## Computed formation energy and band gap for crystals that contain oxygen

For 10 crystals that contain oxygen, the formation energy and band gap were calculated with LDA in Quantum ESPRESSO 7.5 and are given below.

| crystal | structure | formation energy (eV/atom) | band gap (eV) |
|---|---|---|---|
| TaNbO5 | Pmn2_1 | −3.1007 | 2.0 |
| Y2MnAlO6 | P4/mmm | −3.1879 | 0.0 |
| NaTlO2 | R-3m | −1.3350 | 0.7 |
| Zn3CdO4 | Pm-3m | −1.3926 | 0.0 |
| Ba2ZnMoO6 | Fm-3m | −2.7236 | 2.2 |
| HfTiVO6 | P3m1 | −3.1505 | 0.0 |
| AlAgO2 | I-42d | −2.0993 | 0.5 |
| V4CdHgO8 | F-43m | −2.0220 | 0.0 |
| SrGaSO2 | P4/mmm | −1.6768 | 0.0 |
| SrCaC2O6 | R-3 | −2.5786 | 4.9 |

TaNbO5 and HfTiVO6 are close in formation energy, at −3.1007 eV/atom and −3.1505 eV/atom, yet their band gap differs markedly, 2.0 eV for TaNbO5 and 0.0 eV for HfTiVO6. No systematic dependence of the band gap on the formation energy is apparent.